This table collects minimum direct gap, ionisation energy and electron affinity for 14 films that contain oxygen, each calculated with HSE06@PBE in GPAW. Geometries come from a prior relaxation with PBE.

| crystal | crystal structure | film | minimum direct gap (eV) | ionisation energy (eV) | electron affinity (eV) |
|---|---|---|---|---|---|
| GeO2(0001) | P3_121 | 11.5 Å | 5.37 | 9.73 | 4.60 |
| SnSiO4(010) | Cmmm | 13.0 Å | 3.15 | 8.62 | 5.55 |
| LiNbO3(10-11) | R-3 | 13.0 Å | 5.58 | 8.59 | 3.02 |
| Li2TaSbO6(11-20) | R-3 | 5.2 Å | 4.21 | 7.91 | 3.73 |
| NbBiO4(010) | P2/c | 11.5 Å | 4.12 | 7.85 | 3.75 |
| LiAlO2(001) | P4_12_12 | 9.4 Å | 5.45 | 7.64 | 2.19 |
| KAlMo2O8(10-10) | P-3m1 | 4.9 Å | 2.15 | 7.44 | 5.45 |
| Ag2SO4(001) | Fddd | 15.3 Å | 2.92 | 7.43 | 4.51 |
| NaAlO2(010) | Pna2_1 | 10.6 Å | 4.68 | 7.00 | 2.37 |
| Mg2ZnO3(100) | C2/m | 6.4 Å | 4.07 | 6.56 | 2.57 |
| MgZnO2(11-20) | P-6m2 | 8.8 Å | 3.86 | 6.31 | 3.39 |
| LaLuO3(11-20) | – | 8 Å, La at the surface | 4.65 | 5.47 | 1.13 |
| CaO(110) | rock salt | 3.4 Å | 3.72 | 5.06 | 1.34 |
| SrO(001) | rock salt | 7.8 Å | 3.73 | 4.85 | 1.12 |

Crystals with a larger electron affinity mostly have a higher ionisation energy as well. KAlMo2O8(10-10) and LiNbO3(10-11) go against this: KAlMo2O8(10-10) has the larger electron affinity of the two (5.45 eV against 3.02 eV), yet its ionisation energy is lower, 7.44 eV against 8.59 eV. Another case runs against the tendency. The electron affinity of MgZnO2(11-20) (3.39 eV) is larger than that of LiAlO2(001) (2.19 eV), whereas the ionisation energy of MgZnO2(11-20) (6.31 eV) is lower than the ionisation energy of LiAlO2(001) (7.64 eV). Close in electron affinity, at 4.60 eV and 4.51 eV, the crystals GeO2(0001) and Ag2SO4(001) are far apart in ionisation energy, at 9.73 eV and 7.43 eV.